# Results for crystals with the rock-salt structure that contain nitrogen: band gaps

Listed below are the band gaps of 7 crystals with the rock-salt structure that contain nitrogen. The numbers come from calculations with rSCAN as the method and GPAW as the code. Before these calculations, the crystal structures had been relaxed with PBE. Unlike the other columns, the mean atomic mass needs no calculation. It is fixed by the chemical formula.

| crystal | band gap (eV) | mean atomic mass (u) |
|---|---|---|
| AlN | 5.185 | 20 |
| ScN | 0.359 | 29 |
| YN | 0.596 | 51 |
| ZrN | 0.000 | 53 |
| InN | 0.160 | 64 |
| HfN | 0.000 | 96 |
| WN | 0.000 | 99 |

As a rule, where the band gap is larger, the mean atomic mass is lower. Compare YN with ScN: although YN has the larger band gap, 0.596 eV as opposed to 0.359 eV, its mean atomic mass (51 u) is higher than that of ScN (29 u).